Outward shift of the neighbours, maximum shift of a host atom and defect formation energy across point defects in crystals that contain indium

8 point defects in crystals that contain indium listed. Their outward shift of the neighbours, maximum shift of a host atom and defect formation energy were calculated with PBEsol, run in GPAW.

<table>
<tr><th>crystal</th><th>crystal structure</th><th>defect</th><th>mean outward shift of neighbours (Å)</th><th>max. shift of a host atom (Å)</th><th>defect formation energy (eV)</th></tr>
<tr><td>In2SeS</td><td>–</td><td>S-on-Se antisite, sheet, cell of 36 atoms</td><td>-0.020</td><td>0.03</td><td>-0.162</td></tr>
<tr><td>GaInAs2</td><td>P3m1</td><td>In-on-Ga antisite, cell of 36 atoms</td><td>0.122</td><td>0.12</td><td>0.131</td></tr>
<tr><td>AlGa2InAs4</td><td>P3m1</td><td>As vacancy (next to 3 Ga and 1 In), cell of 31 atoms</td><td>-0.273</td><td>1.10</td><td>2.603</td></tr>
<tr><td>GaInAu</td><td>half-Heusler</td><td>In vacancy, cell of 23 atoms</td><td>-0.098</td><td>0.10</td><td>1.284</td></tr>
<tr><td>GaInPt</td><td>half-Heusler</td><td>Pt-on-In antisite, cell of 24 atoms</td><td>-0.039</td><td>0.05</td><td>0.556</td></tr>
<tr><td>Zn2InCuSe4</td><td>I-42m</td><td>Cu vacancy, cell of 31 atoms</td><td>-0.123</td><td>0.12</td><td>0.703</td></tr>
<tr><td>Al2Ga3In2As7</td><td>Cm</td><td>In-on-Al antisite (site 2 of 2), cell of 28 atoms</td><td>0.129</td><td>0.14</td><td>0.501</td></tr>
<tr><td>Nb6AlIn</td><td>Pm-3</td><td>Al vacancy, cell of 31 atoms</td><td>0.028</td><td>0.04</td><td>4.242</td></tr>
</table>

The As vacancy in AlGa2InAs4 has the largest maximum shift of a host atom in the table, 1.10 Å. The S-on-Se antisite in In2SeS has the smallest, 0.03 Å. Sorting by outward shift of the neighbours says little about maximum shift of a host atom here. Mean maximum shift of a host atom for the 3 crystals that contain arsenic: 0.45 Å. For the rest: 0.07 Å.